The table below lists the density of states near the Fermi level, outward shift of the neighbours and maximum shift of a host atom of 11 point defects in crystals that contain indium, all calculated with PBE in VASP.

```
crystal    crystal structure                                                                      defect  DOS within 0.4 eV of the Fermi level (states/eV per atom)  mean outward shift of neighbours (Å)  max. shift of a host atom (Å)
KInSn           half-Heusler                                                Sn vacancy, cell of 23 atoms                                                       0.28                                   0.0                           0.60
In2Ni3S2                R-3m                           Ni-on-In antisite (6-fold site), cell of 28 atoms                                                       0.59                                   0.0                           0.04
InCuAu2               P4/mmm  In-on-Au antisite, +1% biaxial strain in the (001) plane, cell of 32 atoms                                                       0.30                                   0.0                           0.16
Li2LuIn              Heusler                                                Lu vacancy, cell of 31 atoms                                                       0.34                                  −0.4                           0.39
LaIn5Ir               P4/mmm                                                La vacancy, cell of 27 atoms                                                       0.43                                  −0.1                           0.15
Ga2InSb2P               P3m1                 Ga-on-Sb antisite (next to 3 Ga and 1 In), cell of 24 atoms                                                       0.23                                  −0.2                           0.25
Al3In                 I4/mmm                           In-on-Al antisite (site 1 of 2), cell of 36 atoms                                                       0.45                                   0.1                           0.20
Ga2InBi3                P3m1                                 Bi vacancy (next to 4 Ga), cell of 23 atoms                                                       0.26                                  −0.1                           0.89
GaInTe2                 P2/m                           In-on-Ga antisite (site 1 of 2), cell of 24 atoms                                                       0.44                                   0.1                           0.09
In3SbAsN                P3m1                                                 N vacancy, cell of 23 atoms                                                       0.29                                   0.0                           0.68
ZnInAg6               P4/mmm                                                Zn vacancy, cell of 31 atoms                                                       0.31                                   0.0                           0.05
```

The maximum shift of a host atom ranges from 0.04 Å for the Ni-on-In antisite in In2Ni3S2 up to 0.89 Å for the Bi vacancy in Ga2InBi3. If we order the crystals by maximum shift of a host atom, the density of states near the Fermi level mostly decreases along the list, so a larger maximum shift of a host atom tends to come with a lower density of states near the Fermi level. One exception is the In-on-Al antisite in Al3In compared with the Zn vacancy in ZnInAg6. Its maximum shift of a host atom of 0.20 Å exceeds the 0.05 Å of the Zn vacancy in ZnInAg6, while its density of states near the Fermi level of 0.45 states/eV per atom is higher than the 0.31 states/eV per atom of the Zn vacancy in ZnInAg6. We find another departure from the pattern in the N vacancy in In3SbAsN and the Ga-on-Sb antisite in Ga2InSb2P. With 0.68 Å, the maximum shift of a host atom of the N vacancy in In3SbAsN is larger than the 0.25 Å of the Ga-on-Sb antisite in Ga2InSb2P, and yet the density of states near the Fermi level of the N vacancy in In3SbAsN, 0.29 states/eV per atom, is higher than that of the Ga-on-Sb antisite in Ga2InSb2P, 0.23 states/eV per atom.